Mean nearest-neighbour distance, density of states near the Fermi level, density and formation energy of crystals of space group F-43m

Calculated values of mean nearest-neighbour distance, density of states near the Fermi level, density and formation energy for 7 crystals of space group F-43m are collected in the table. The calculations used r2SCAN in the unnamed code.

```
crystal	mean nearest-neighbour distance (Å)	DOS within 0.2 eV of the Fermi level (states/eV per atom)	density (g/cm³)	formation energy (eV/atom)
BaSrTiNbO6	2.17	0.215	5.9	-3.286
BaSrZrNbO6	2.21	0.217	6.0	-3.316
BaSrHfNbO6	2.21	0.225	7.1	-3.331
CdAu5	2.89	0.227	15.8	0.006
In2NiAg	2.86	0.321	9.2	0.205
MnCoOsSi	2.51	0.521	11.4	-0.366
TiNbRuMo	2.72	0.763	9.0	-0.388
```

The mean nearest-neighbour distance is largest for CdAu5 (2.89 Å) and smallest for BaSrTiNbO6 (2.17 Å). On the whole, the crystals with a larger mean nearest-neighbour distance are also those with a higher density, with some exceptions. Against the trend, the density of In2NiAg (9.2 g/cm³) is lower than that of MnCoOsSi (11.4 g/cm³), even though the mean nearest-neighbour distance of In2NiAg is larger, 2.86 Å against 2.51 Å.